## Computed Debye temperature and volume per atom of crystals that contain lithium

For 11 crystals that contain lithium, the Debye temperature and volume per atom given below were calculated with PBE using the unnamed code.

| crystal | structure | elastic Debye temperature (K) | volume per atom (Å³) |
|---|---|---|---|
| LiZnCu2 | P4/mmm | 330.1 | 12.704 |
| Li2MgBi | P4/mmm | 270.9 | 21.278 |
| LiMg | CsCl type | 439.4 | 20.202 |
| LiPb | CsCl type | 143.9 | 22.712 |
| Na2LiBi3S6 | C2/m | 244.8 | 23.614 |
| LiTaO3 | Cmcm | 276.1 | 14.406 |
| RbLi2Au3 | P-3m1 | 141.2 | 23.818 |
| Na3Li5Se4 | P-43m | 233.6 | 21.566 |
| LiInTeO | Pmm2 | 190.9 | 22.052 |
| Na3LiO2 | Ibam | 310.4 | 15.245 |
| Li2CuWMoO8 | P1 | 412.3 | 11.285 |

The volume per atom and the Debye temperature tend to move in opposite directions: a larger volume per atom usually means a lower Debye temperature. For LiMg and LiZnCu2, the volume per atom is 20.202 Å³ and 12.704 Å³, and the Debye temperature is 439.4 K and 330.1 K. Here the crystal with the larger volume per atom has the higher Debye temperature, against the tendency. Na2LiBi3S6 and LiInTeO also do not follow the rule. Judged by volume per atom, Na2LiBi3S6 ranks above LiInTeO (23.614 Å³ against 22.052 Å³), whereas its Debye temperature is higher than that of LiInTeO, at 244.8 K compared with 190.9 K. Averaged over the 4 crystals that contain oxygen, the volume per atom is 15.747 Å³. For the remaining crystals the mean is 20.842 Å³. Densities calculated with PBE are usually slightly too low, because the volumes are slightly too large.